### Crystals that contain germanium: calculated formation energy, density and volume per atom

The table below lists the formation energy, density and volume per atom of 8 crystals that contain germanium, which I calculated with SevenNet-0 in SevenNet. I took the mean atomic mass directly from the formula, as it did not come out of the calculations. These results said nothing about whether each crystal can actually be made. Some of them exist only on paper.

```
crystal      structure  formation energy (eV/atom)  mean atomic mass (u)  density (g/cm³)  volume per atom (Å³)
NiRuSiGe          P4mm                       −0.31                    65             8.51                 12.70
HfGeO4          P4/nbm                       −2.61                    53             8.37                 10.42
Ti4Ni3PtGe4      P-43m                       −0.72                    71             7.41                 15.93
Ge6O             P-31c                        0.08                    65             6.17                 17.36
ZrGeO4          P4/nbm                       −2.50                    38             5.87                 10.74
SnGeSiC             Cm                        0.40                    58             5.22                 18.42
Li2ZnGe           Cmcm                       −0.30                    38             3.71                 17.02
Si7Ge               Cm                        0.00                    34             2.69                 20.76
```

Crystals with a higher formation energy mostly had a larger volume per atom as well. One exception was NiRuSiGe: its formation energy was higher than that of Ti4Ni3PtGe4 (−0.31 eV/atom against −0.72 eV/atom), yet its volume per atom was smaller (12.70 Å³ against 15.93 Å³).